Calculated Debye temperature, density and bulk modulus for crystals of three elements

For 10 crystals of three elements, we calculated the Debye temperature, density and bulk modulus with PBEsol, using VASP. The results are collected in the following table.

```
crystal                elastic Debye temperature (K)  density (g/cm³)  bulk modulus (GPa)
Hf3Ti2C5 (Immm)                                  625           10.125               255.8
GaB3Sb4 (Amm2)                                   374            5.998                85.3
In3BiO6 (R3)                                     360            7.934               145.6
NiCu2Pt (I4/mmm)                                 316           13.068               211.1
TbNiSb (half-Heusler)                            303            9.118                98.4
Ga3In2As5 (Cm)                                   287            5.446                62.6
ScInPd2 (Heusler)                                281            9.065               136.6
BaSrGe (half-Heusler)                            163            4.232                25.4
Cs2ClF (P4/mmm)                                  147            3.780                17.4
CdCu2Pb (Heusler)                                 35           10.485                81.3
```

The density is highest for NiCu2Pt (13.068 g/cm³) and lowest for Cs2ClF (3.780 g/cm³). On the whole, a higher bulk modulus tends to come with a higher density. In3BiO6 and CdCu2Pb go against this tendency. With a bulk modulus of 145.6 GPa, In3BiO6 is above CdCu2Pb (81.3 GPa), while the density of In3BiO6, 7.934 g/cm³, is lower than that of CdCu2Pb, 10.485 g/cm³.